The table below lists the density, volume per atom and bulk modulus of 14 crystals that contain indium, as calculated with r2SCAN+D3(BJ) in VASP. Mean atomic masses are fixed by the chemical formula and therefore require no calculation.

| crystal | structure | mean atomic mass (u) | density (g/cm³) | volume per atom (Å³) | bulk modulus (GPa) |
|---|---|---|---|---|---|
| GaIn3S4 | Cm | 67.8 | 4.48 | 25.1 | 33 |
| Al3InSb2As2 | Amm2 | 73.6 | 4.53 | 27.0 | 63 |
| InS | R-3m | 73.4 | 4.61 | 26.5 | 31 |
| AlGaInAs3 | P3m1 | 72.7 | 4.97 | 24.3 | 70 |
| In3SbP2 | P3m1 | 88.0 | 5.16 | 28.3 | 56 |
| In2TeSe | R3m | 109.1 | 5.55 | 32.6 | 24 |
| GaInSb2 | P3m1 | 107.0 | 5.63 | 31.5 | 49 |
| GaInGe2Te6 | P312 | 109.5 | 5.88 | 30.9 | 27 |
| InGeTe3 | P-31m | 114.0 | 5.93 | 31.9 | 26 |
| InTe | rock salt | 121.2 | 6.79 | 29.6 | 49 |
| InN | wurtzite | 64.4 | 6.90 | 15.5 | 143 |
| LaIn3 | Cu3Au type | 120.8 | 7.56 | 26.6 | 58 |
| InBi2 | P6/mmm | 177.6 | 9.65 | 30.6 | 48 |
| In2Au | antifluorite | 142.2 | 10.17 | 23.2 | 75 |

A higher bulk modulus is usually accompanied by a smaller volume per atom in this table. Not every crystal fits. In3SbP2 has a higher bulk modulus than GaIn3S4 (56 GPa against 33 GPa), but a larger volume per atom (28.3 Å³ against 25.1 Å³).

GaInSb2 and InS also run against the tendency: the bulk modulus is higher for GaInSb2, at 49 GPa compared with 31 GPa, while the volume per atom of GaInSb2, 31.5 Å³, is larger than that of InS, 26.5 Å³. Of all the entries, InN shows the highest bulk modulus (143 GPa) and In2TeSe the lowest (24 GPa).